This covers 9 crystals that contain nitrogen. For each one the table gives volume per atom, formation energy, elastic constant C44 and elastic constant C11, calculated with SevenNet-l3i5 in SevenNet.

| crystal | volume per atom (Å³) | formation energy (eV/atom) | C44 (GPa) | C11 (GPa) |
|---|---|---|---|---|
| TiMnN2 (P6_3/mmc) | 8.9 | -0.9022 | 63.9 | 429.7 |
| Zr4AlN3 (P6_3/mmc) | 14.5 | -1.4224 | 73.4 | 296.4 |
| AlN (zinc blende) | 10.7 | -1.4356 | 170.8 | 285.6 |
| ZrNbN2 (P-6) | 12.4 | -1.2554 | 112.0 | 390.6 |
| ZrHfTi2N4 (I4/mmm) | 10.9 | -1.7117 | 110.0 | 506.7 |
| TiMo3CN3 (P3m1) | 10.2 | -0.6172 | 74.8 | 452.4 |
| HfTa3C2N2 (P3m1) | 11.7 | -0.6410 | 70.1 | 394.4 |
| VNi3N (Pm-3m) | 10.4 | 0.0317 | 38.9 | 304.5 |
| Mg2InN (R-3m) | 17.5 | -0.4368 | 9.9 | 153.1 |

There is a rough inverse trend. A higher formation energy mostly comes with a lower elastic constant C44. TiMnN2 and TiMo3CN3 are a counterexample. With -0.6172 eV/atom against -0.9022 eV/atom, TiMo3CN3 has the higher formation energy. But its elastic constant C44 is higher: 74.8 GPa, against 63.9 GPa for TiMnN2.